The table below lists the minimum direct gap and surface energy of 10 films that contain indium, all calculated with PBEsol in VASP 6.6.1.

| crystal | crystal structure | film | minimum direct gap (eV) | surface energy (J/m²) |
|---|---|---|---|---|
| In2SbP(11-20) | R3m | 6.5 Å | 0.5 | 0.51 |
| Ga2InSbP2(100) | I-4m2 | 8.2 Å | 0.6 | 0.63 |
| GaInSeS(100) | Pmn2_1 | 5.8 Å | 0.6 | 0.60 |
| AlIn3N4(11-20) | P3m1 | 8.6 Å | 0.6 | 1.38 |
| AlIn2AsP2(11-20) | P3m1 | 6.1 Å | 0.7 | 0.71 |
| In2CdSe4(101) | I-42m | 15.5 Å | 0.8 | 0.48 |
| InAs(110) | zinc blende | 6.4 Å | 0.9 | 0.58 |
| AlGaIn2Sb4(11-20) | P3m1 | 8.9 Å | 1.2 | 0.41 |
| InTlSe2(101) | I4/mcm | 7.8 Å | 1.5 | 0.47 |
| InAgS2(110) | I-42d | 4.1 Å | 2.2 | 0.35 |

In terms of minimum direct gap, In2SbP(11-20) sits at the low end with 0.5 eV and InAgS2(110) at the high end with 2.2 eV. On the whole, the surface energy and the minimum direct gap move in opposite directions: a higher surface energy tends to come with a smaller minimum direct gap. The trend breaks for AlIn2AsP2(11-20) and In2SbP(11-20). AlIn2AsP2(11-20) has a surface energy of 0.71 J/m² and In2SbP(11-20) one of 0.51 J/m², yet the minimum direct gap is 0.7 eV for AlIn2AsP2(11-20) and 0.5 eV for In2SbP(11-20), so larger for AlIn2AsP2(11-20).